### Data set of point defects in crystals that contain nitrogen: change in volume per atom and distance to the site's neighbours

This table lists the change in volume per atom and distance to the site's neighbours of 14 point defects in crystals that contain nitrogen. All values were calculated with MACE-MPA-0 in MACE.

| crystal | crystal structure | defect | change in volume (%) | mean distance to neighbours (Å) |
|---|---|---|---|---|
| B2PN | Cm | 5.56% Zn | 10.30 | 2.03 |
| Nb2VCN2 | P-6m2 | Sb-doped, cell of 24 atoms | 4.02 | 2.25 |
| WMo3N4 | P-3m1 | Sb-doped, cell of 32 atoms | 2.39 | 2.34 |
| Sc2GaN3 | P-3m1 | Sn-doped, cell of 24 atoms | 2.22 | 2.21 |
| ZrHfN | Cmmm | B-doped, cell of 24 atoms | 1.57 | 2.34 |
| Si3Sn3N8 | Pm | Ge-doped, cell of 28 atoms | 1.54 | 1.90 |
| SiGe5N8 | R-3m | C-doped, cell of 28 atoms | 1.06 | 1.93 |
| SrAgN | P4_2/mmc | C-doped, cell of 24 atoms | 1.05 | 2.05 |
| ScAlGa4N6 | Cm | C-doped, cell of 36 atoms | 0.68 | 1.99 |
| Sc2GaIn2N5 | R3m | O-doped, cell of 40 atoms | 0.37 | 2.35 |
| AlIn3P2N2 | Cmm2 | 8.33% Hg | 0.12 | 2.44 |
| NbN | Amm2 | 12.5% Ta, −1.2% biaxial strain in the (10-10) plane | 0.10 | 2.21 |
| Ca3SbN | Pm-3m | Te-doped, cell of 35 atoms | −0.84 | 3.49 |
| Nb2Mo2CN3 | P3m1 | 25% V | −2.74 | 2.12 |

Sorting by change in volume per atom does not put the crystals in any recognisable order of distance to the site's neighbours. The change in volume per atom ranges from −2.74 % for Nb2Mo2CN3 with 25% V to 10.30 % for B2PN with 5.56% Zn.